This table holds calculated values of ionisation energy and energy above the bulk for 11 sheets that contain arsenic. The calculations used rev-vdW-DF2 and were run in VASP 6.6.1.

```
crystal                form  ionisation energy (eV)  energy above the bulk (J/m²)
Sn2AsBr            2 layers                   5.254                          0.30
As3H5O10           2 layers                   7.656                          0.60
CoAs2PCl2      single layer                   5.202                          0.22
AsPO4          single layer                   8.873                          0.84
GeAs           single layer                   5.354                          0.41
Ti2Tl2AsPSe10      2 layers                   5.808                          0.30
SnAsSe3        single layer                   5.462                          0.25
As2S3              2 layers                   5.918                          0.38
SbAsO4         single layer                   6.921                          0.45
BAs                2 layers                   5.152                          0.33
AsN            single layer                   5.286                          0.37
```

The energy above the bulk is highest for AsPO4 at 0.84 J/m² and lowest for CoAs2PCl2 at 0.22 J/m². As the energy above the bulk grows, the ionisation energy tends to grow with it, though not in every case. Compare BAs and SnAsSe3: the energy above the bulk is 0.33 J/m² for BAs and 0.25 J/m² for SnAsSe3, while the ionisation energy is 5.152 eV and 5.462 eV. Against the tendency, the ionisation energy of BAs is lower. AsN and Ti2Tl2AsPSe10 do not follow the tendency either. AsN reaches the higher energy above the bulk of the two (0.37 J/m² against 0.30 J/m²), yet its ionisation energy (5.286 eV) is lower than that of Ti2Tl2AsPSe10 (5.808 eV). The mean energy above the bulk is 0.63 J/m² for the 3 crystals that contain oxygen and 0.32 J/m² for the remaining ones.